## Crystals that contain gallium and their volume per atom, formation energy and band gap

We calculated the volume per atom, formation energy and band gap of 6 crystals that contain gallium with r2SCAN, using VASP, and the results are listed below.

| crystal | volume per atom (Å³) | formation energy (eV/atom) | band gap (eV) |
|---|---|---|---|
| Sc5ZrGaTe2 (Amm2) | 22.51 | -0.82 | 0.00 |
| Ga4BiSb3 (P-43m) | 29.60 | -0.18 | 0.00 |
| AlGaIn2N4 (Aem2) | 13.06 | -0.61 | 1.31 |
| AlGaCdTe2S2 (C2) | 27.73 | -0.74 | 1.67 |
| Ga2BiSe4 (P4/nnc) | 27.96 | -0.64 | 2.37 |
| Al2GaB3N6 (P3m1) | 8.34 | -0.96 | 4.15 |

The largest volume per atom in the table belongs to Ga4BiSb3 (29.60 Å³). The smallest volume per atom belongs to Al2GaB3N6 (8.34 Å³). If you compare pairs of crystals, the one with the larger volume per atom mostly also has the higher formation energy. An example that breaks the pattern: AlGaCdTe2S2 (volume per atom 27.73 Å³, formation energy -0.74 eV/atom) and AlGaIn2N4 (volume per atom 13.06 Å³, formation energy -0.61 eV/atom). Although the volume per atom of AlGaCdTe2S2 is larger, its formation energy is lower. Taking only the 3 crystals that contain aluminium, the mean volume per atom comes to 16.38 Å³. The rest of the table gives 26.69 Å³.